### Crystals of two elements compared by minimum direct gap and formation energy

This table gives calculated values of the minimum direct gap and formation energy for 13 crystals of two elements, obtained with PBE in VASP 6.6.1.

```
crystal    structure  minimum direct gap (eV)  formation energy (eV/atom)
PbSe       rock salt                      0.4                     -0.5716
Si2Ge3           R3m                      0.4                      0.0223
TiS2          Pca2_1                      0.5                     -1.0969
Si5Sn           Imm2                      0.6                      0.0753
In2O3            R3m                      0.8                     -1.4929
OsSb2           Pnnm                      0.8                     -0.0122
InBr       CsCl type                      1.1                     -0.7036
Ta2S5           Pmmn                      1.1                     -0.7106
TlBr       CsCl type                      2.0                     -0.9039
Nb2O5           Pbam                      2.6                     -2.6715
Ta2O5           C2/c                      3.2                     -2.8456
ZrO2          Pca2_1                      4.0                     -3.4355
LiCl     zinc blende                      6.0                     -1.8638
```

Crystals with a higher formation energy tend to have a smaller minimum direct gap. The tendency does not hold for InBr and TiS2. The formation energy of InBr, -0.7036 eV/atom, is higher than that of TiS2, -1.0969 eV/atom, but its minimum direct gap, 1.1 eV, is larger than the 0.5 eV of TiS2. The tendency is also broken by Si5Sn and PbSe. Although the formation energy of Si5Sn is higher, at 0.0753 eV/atom against -0.5716 eV/atom, its minimum direct gap of 0.6 eV is larger than the 0.4 eV of PbSe.